This table collects the calculated shear modulus and band gap of 9 crystals with the wurtzite structure. VASP serves for all calculations, which use r2SCAN+D3(BJ).

```json
[
  {"crystal": "InSb", "shear modulus (GPa)": 22, "band gap (eV)": 0.15},
  {"crystal": "InAs", "shear modulus (GPa)": 29, "band gap (eV)": 0.21},
  {"crystal": "GaSb", "shear modulus (GPa)": 34, "band gap (eV)": 0.45},
  {"crystal": "CuBr", "shear modulus (GPa)": 11, "band gap (eV)": 0.97},
  {"crystal": "CdSe", "shear modulus (GPa)": 14, "band gap (eV)": 1.12},
  {"crystal": "CdTe", "shear modulus (GPa)": 13, "band gap (eV)": 1.25},
  {"crystal": "AlSb", "shear modulus (GPa)": 32, "band gap (eV)": 1.41},
  {"crystal": "GaN", "shear modulus (GPa)": 115, "band gap (eV)": 2.37},
  {"crystal": "LiI", "shear modulus (GPa)": 6, "band gap (eV)": 5.14}
]
```

Of all entries, GaN shows the highest shear modulus, at 115 GPa, while LiI shows the lowest shear modulus, at 6 GPa. In this set, the band gap does not follow the shear modulus in any evident way. In the series AlSb 32 GPa, GaSb 34 GPa, InSb 22 GPa, one element moves down its group of the periodic table, and the shear modulus changes direction along the way.